Here the calculated volume per atom and density are shown for 6 crystals of space group P4/mmm. The values come from r2SCAN calculations carried out in the unnamed plane-wave code. The mean atomic mass follows from the formula of each crystal, so it is known before any calculation is run.

| crystal | volume per atom (Å³) | mean atomic mass (u) | density (g/cm³) |
|---|---|---|---|
| CaCuSe2 | 22.974 | 65.39 | 4.73 |
| Sr6GaBiO2 | 27.020 | 83.64 | 5.14 |
| Ti2CdSi | 16.352 | 59.06 | 6.00 |
| Sr2TiTaO6 | 12.579 | 50.01 | 6.60 |
| HfTi3 | 18.616 | 80.52 | 7.18 |
| SrCaTa2O6 | 12.915 | 58.56 | 7.53 |

Of the crystals in the table, Sr6GaBiO2 has the largest volume per atom, at 27.020 Å³, and Sr2TiTaO6 has the smallest, at 12.579 Å³. In this table, a larger volume per atom mostly goes along with a higher mean atomic mass. HfTi3 and CaCuSe2 are one counterexample. The volume per atom of CaCuSe2 (22.974 Å³) is larger than that of HfTi3 (18.616 Å³), but the mean atomic mass of CaCuSe2 (65.39 u) is lower than that of HfTi3 (80.52 u). Taken together, the 3 crystals in the table that contain titanium have a mean volume per atom of 15.849 Å³. For the other crystals, the mean is 20.970 Å³.